## Computed bulk modulus and minimum optical phonon frequency for crystals that contain indium

The table brings together 10 crystals that contain indium and their bulk modulus and minimum optical phonon frequency, every figure the result of a calculation with PET-MAD-S 1.6, run in UPET 0.3.1.

```
crystal,structure,bulk modulus (GPa),min. optical phonon at Γ (cm⁻¹)
GaIn2N3,Imm2,151.5,107.06
YGaIn2N4,P3m1,137.1,33.42
Ga4In4As3P5,P1,66.3,54.65
Ga2In2SbP3,Pm,61.3,39.08
In3SbAsN,P3m1,60.4,23.52
AlIn2SbAs2,I-4m2,56.4,46.63
MgIn2As2,R-3m,55.2,57.42
Al3Ga2InSb6,Cm,48.4,40.09
GaIn2Sb2As,P3m1,47.9,36.28
Al2InBi2As,Cm,47.7,41.55
```

As far as this table goes, the minimum optical phonon frequency and the bulk modulus seem to be unrelated. Averaged over the 5 crystals that contain antimony, the minimum optical phonon frequency is 37.12 cm⁻¹. For the others, it is 58.82 cm⁻¹. GaIn2N3 has the highest minimum optical phonon frequency in the table, 107.06 cm⁻¹, and In3SbAsN the lowest minimum optical phonon frequency, 23.52 cm⁻¹.